**Density and volume per atom for a set of crystals that contain silicon**

The table below lists the density and volume per atom of 6 crystals that contain silicon, calculated with revPBE+D4 in the unnamed plane-wave code. The column with the mean atomic mass is derived from the formula, not from the calculated results.

<table>
<tr><th>crystal</th><th>structure</th><th>density (g/cm³)</th><th>mean atomic mass (u)</th><th>volume per atom (Å³)</th></tr>
<tr><td>SiC</td><td>zinc blende</td><td>3.27</td><td>20.05</td><td>10.19</td></tr>
<tr><td>SiC</td><td>P6_3mc</td><td>3.27</td><td>20.05</td><td>10.19</td></tr>
<tr><td>HfSiO4</td><td>I4_1/amd</td><td>6.88</td><td>45.10</td><td>10.88</td></tr>
<tr><td>BaSi2</td><td>CdI2 type</td><td>4.31</td><td>64.50</td><td>24.83</td></tr>
<tr><td>TaSi2</td><td>P6_422</td><td>9.22</td><td>79.04</td><td>14.23</td></tr>
<tr><td>OsSi</td><td>CsCl type</td><td>13.95</td><td>109.16</td><td>12.99</td></tr>
</table>

- On the whole, density increases along with mean atomic mass: where the mean atomic mass is higher, the density is usually higher too.
- Exceptions exist, such as BaSi2 compared with HfSiO4. The mean atomic mass of BaSi2 (64.50 u) is higher than that of HfSiO4 (45.10 u), but its density (4.31 g/cm³) is lower than 6.88 g/cm³.
- For BaSi2, the mean atomic mass is higher than for HfSiO4, yet the density is lower. This follows from the volumes per atom, 24.83 Å³ for BaSi2 against 10.88 Å³ for HfSiO4: density is mean atomic mass divided by volume per atom, and the volume ratio exceeds the mass ratio.